# Computed density of states near the Fermi level, volume per atom and minimum optical phonon frequency for crystals that contain silicon

We calculated the density of states near the Fermi level, volume per atom and minimum optical phonon frequency of 8 crystals that contain silicon with HSE06, using the unnamed plane-wave code, and the results are given below. The mean atomic mass came from the formula, not from the calculations.

| crystal | DOS within 0.2 eV of the Fermi level (states/eV per atom) | volume per atom (Å³) | min. optical phonon at Γ (cm⁻¹) | mean atomic mass (u) |
|---|---|---|---|---|
| Cd2Si (antifluorite) | 0.16 | 22.278 | 104.5 | 84.3 |
| Fe2PtSi (F-43m) | 0.19 | 12.877 | 179.9 | 83.7 |
| TaSi2 (Fddd) | 0.18 | 14.536 | 153.8 | 79.0 |
| NiIrSi2 (Pmc2_1) | 0.22 | 12.976 | 123.8 | 76.8 |
| V3WSi2 (Fmm2) | 0.47 | 13.318 | 130.3 | 65.5 |
| RuSi (Pnma) | 0.41 | 13.210 | 124.6 | 64.6 |
| SiSnP2 (I-42d) | 0.04 | 21.388 | 53.9 | 52.2 |
| VSi2 (Fddd) | 0.26 | 12.402 | 213.9 | 35.7 |

Crystals with a higher minimum optical phonon frequency mostly had a smaller volume per atom. A counterexample was TaSi2 compared with NiIrSi2. Its minimum optical phonon frequency of 153.8 cm⁻¹ exceeded the 123.8 cm⁻¹ of NiIrSi2, but its volume per atom of 14.536 Å³ was larger than the 12.976 Å³ of NiIrSi2.